**Crystals of space group P3_121 that contain oxygen: density and mean nearest-neighbour distance from calculation**

For 10 crystals of space group P3_121 that contain oxygen, the density and mean nearest-neighbour distance were calculated with PET-OMAD-S in UPET, and the table gathers the results. One column stands apart: the mean atomic mass follows from the composition, not from the calculations.

| crystal | mean atomic mass (u) | density (g/cm³) | mean nearest-neighbour distance (Å) |
|---|---|---|---|
| B2O3 | 14 | 2.54 | 1.3710 |
| BPO4 | 18 | 3.02 | 1.4765 |
| AlPO4 | 20 | 2.55 | 1.5737 |
| GaPO4 | 27 | 3.51 | 1.5927 |
| SiO2 | 20 | 2.58 | 1.6212 |
| Al2O3 | 20 | 2.76 | 1.7368 |
| GeO2 | 35 | 4.26 | 1.7525 |
| TiO2 | 27 | 2.26 | 1.8049 |
| Ga2O3 | 37 | 4.67 | 1.8119 |
| SnO2 | 50 | 5.06 | 1.9550 |

- No other crystal in the table reaches the mean nearest-neighbour distance of SnO2, 1.9550 Å, and none falls below that of B2O3, 1.3710 Å.
- Where the mean nearest-neighbour distance is larger, the mean atomic mass is usually higher too.
- One pair that goes against it is Al2O3 and GaPO4. Although Al2O3 has the larger mean nearest-neighbour distance, 1.7368 Å compared with 1.5927 Å, its mean atomic mass of 20 u is lower than the 27 u of GaPO4.
- A close match in mean nearest-neighbour distance does not guarantee one in mean atomic mass. Al2O3 (1.7368 Å) and GeO2 (1.7525 Å) show this, with mean atomic masses of 20 u and 35 u.